Below are calculated band gaps for 8 crystals of space group P-62m. The method throughout is MS2, and the code is GPAW 26.7.0. We did not relax the structures again here. They come from an earlier relaxation with r2SCAN. We list the mean atomic mass for reference only, since it comes from the formula and not from the calculations.

| crystal | band gap (eV) | mean atomic mass (u) |
|---|---|---|
| K5NaSe3 | 1.6 | 50.6 |
| Hf2P | 0.0 | 129.3 |
| K5CuSe3 | 0.8 | 55.1 |
| K5AgSe3 | 1.3 | 60.0 |
| TiWGe | 0.0 | 101.4 |
| V10Si3Pb3 | 0.0 | 76.0 |
| K5LiSe3 | 1.8 | 48.8 |
| V10Si3Ge3 | 0.0 | 50.7 |

The band gap and the mean atomic mass mostly move in opposite directions here, with a few crystals out of step. An exception to watch for is K5AgSe3. Its band gap of 1.3 eV is above the 0.0 eV of V10Si3Ge3, and still its mean atomic mass (60.0 u) is higher than that of V10Si3Ge3 (50.7 u). The 4 crystals that contain potassium have a mean band gap of 1.4 eV. The others average 0.0 eV.